**Computed values: bulk moduli of crystals of three elements**

In this example, MACE 0.3.16 and MACE-MPA-0 were used to calculate the bulk moduli for 16 crystals of three elements, and the results are collected in the table below. The mean atomic mass in the table is not a calculated result. It follows directly from the chemical formula.

```
crystal,structure,bulk modulus (GPa),mean atomic mass (u)
Sr3SnO,Pm-3m,46,79.51
Y2Se2S,P-6m2,47,73.56
NbMnGe4,C2/m,91,73.06
MnGa2Mo,P2_1/m,114,72.58
HfSnS4,I-4,6,70.91
La2PO2,I4/mmm,95,68.16
CaMn2Se4,spinel,60,66.55
LiTbSi,half-Heusler,68,64.65
Al7Cu4Ir,Pmmm,110,52.94
VSnS4,Imma,41,49.65
Ni3IrSi8,Cmmm,163,49.41
V2Zn3Al3,C222,114,47.37
CoCuSi2,Pmn2_1,141,44.66
MnGeO3,R3c,151,35.11
MgCuO2,Pmn2_1,120,29.96
SiGeO4,P2_1/c,243,27.45
```

Among these crystals, SiGeO4 has the highest bulk modulus (243 GPa). The lowest value, 6 GPa, is found for HfSnS4. As a general pattern, the mean atomic mass tends to be lower where the bulk modulus is higher. Some crystals may not follow it.

Exceptions do occur, such as MnGa2Mo compared with VSnS4. With 114 GPa against 41 GPa, MnGa2Mo has the higher bulk modulus, but its mean atomic mass (72.58 u) is higher than that of VSnS4 (49.65 u). If we average separately, the 3 crystals that contain tin reach a mean bulk modulus of 31 GPa, and the rest reach 117 GPa.